For 11 crystals that contain gallium I computed the transverse speed of sound and Young's modulus using GFN1-xTB as implemented in tblite 0.8.0. The values are collected below.

| crystal | structure | transverse speed of sound (km/s) | Young's modulus (GPa) |
|---|---|---|---|
| AlGa3SbP3 | P3m1 | 2.61 | 72.2 |
| Al4GaInAs4P2 | Pmm2 | 2.61 | 72.4 |
| AlGa5As6 | Cm | 2.46 | 74.1 |
| Ga4SbAs2P | Amm2 | 2.43 | 74.5 |
| AlGa3In2As3P3 | P1 | 2.51 | 76.3 |
| AlGaIn2P4 | P-4m2 | 2.78 | 79.9 |
| Al3Ga5As4P4 | Cm | 2.86 | 81.6 |
| Ga6SbAsP4 | Cm | 2.80 | 86.3 |
| AlGa3In2P6 | C2 | 2.98 | 89.5 |
| Al4Ga4P7N | Cm | 3.49 | 95.8 |
| MgGa2O4 | Imma | 3.36 | 148.6 |

Of all entries, MgGa2O4 comes out with the highest Young's modulus (148.6 GPa), while AlGa3SbP3 has the lowest (72.2 GPa). As a rule, a higher Young's modulus goes with a higher transverse speed of sound in this table. Compare Ga4SbAs2P with AlGa3SbP3: the first has the higher Young's modulus (74.5 GPa against 72.2 GPa) and still the lower transverse speed of sound (2.43 km/s against 2.61 km/s). I get a mean Young's modulus of 80.2 GPa for the 8 crystals that contain aluminium and 103.1 GPa for the remaining ones.